## Exercise: distance to the site's neighbours and change in volume per atom of tellurium-doped crystals

Each row of the table is one of 11 tellurium-doped crystals. The columns give distance to the site's neighbours and change in volume per atom, calculated with r2SCAN+rVV10 and the unnamed program.

```
crystal,crystal structure,defect,mean distance to neighbours (Å),change in volume (%)
GeSe,Pnma,"Te-doped, cell of 32 atoms",2.84,2.335
RbSn2AsBr2,P-6m2,"Te-doped, cell of 24 atoms",3.35,0.035
GaN,wurtzite,"Te-doped, cell of 36 atoms",2.25,3.228
CuInS2,I-42d,"Te-doped, cell of 32 atoms",2.73,1.054
GaSb,zinc blende,"Te-doped, cell of 32 atoms",2.99,3.779
InP,zinc blende,"Te-doped, cell of 32 atoms",2.73,1.753
Si,diamond,"Te-doped, cell of 54 atoms",2.64,0.860
TaS2,R3m,"Te-doped, cell of 24 atoms",2.78,2.675
Ge,P6_3/mmc,"Te-doped, cell of 72 atoms",2.73,1.787
SnO,P4/nmm,"Te-doped, cell of 32 atoms",2.18,2.705
InSe,P6_3/mmc,"Te-doped, cell of 32 atoms",2.80,1.498
```

Does the distance to the site's neighbours follow the change in volume per atom? For these crystals, no clear pattern emerges.